Crystals that contain antimony: density, volume per atom, maximum zone-centre phonon frequency without LO shift and minimum optical phonon frequency

Calculations with MACE-MPA-0 in MACE give the density, volume per atom, maximum zone-centre phonon frequency without LO shift and minimum optical phonon frequency of the 9 crystals that contain antimony listed in the table below.

| crystal | structure | density (g/cm³) | volume per atom (Å³) | max. phonon at Γ, no LO shift (cm⁻¹) | min. optical phonon at Γ (cm⁻¹) |
|---|---|---|---|---|---|
| TaFeSb | half-Heusler | 11.6 | 17.17 | 188.94 | 113.4 |
| In3SbAsP | P3m1 | 5.2 | 30.64 | 292.92 | 33.2 |
| In4SbAsN2 | P3m1 | 6.0 | 23.49 | 481.45 | 19.7 |
| LaSbO3 | P2_1/m | 6.0 | 17.09 | 636.12 | −81.2 |
| Al2InSb3 | Imm2 | 4.7 | 31.76 | 285.93 | 52.1 |
| CoCuSbAs | P3m1 | 8.0 | 16.53 | 227.01 | 84.8 |
| AlIn2SbAs2 | I-4m2 | 5.0 | 29.30 | 308.18 | 49.2 |
| Ga2SbP | P3m1 | 4.8 | 25.50 | 329.17 | 62.2 |
| ScPb2SbO6 | P4/mmm | 8.1 | 13.84 | 734.96 | −133.6 |

- On the whole, the minimum optical phonon frequency is lower where the maximum zone-centre phonon frequency without LO shift is higher. This is a tendency, not a strict law.
- Ga2SbP is an exception: its maximum zone-centre phonon frequency without LO shift is higher than that of In3SbAsP (329.17 cm⁻¹ against 292.92 cm⁻¹), yet its minimum optical phonon frequency is higher, 62.2 cm⁻¹ against 33.2 cm⁻¹.
- Of all the crystals in the table, TaFeSb has the highest minimum optical phonon frequency, 113.4 cm⁻¹, and ScPb2SbO6 the lowest, −133.6 cm⁻¹.

A minus sign in front of a phonon frequency in this table marks it as imaginary, and an imaginary frequency shows that this form of the structure is not stable.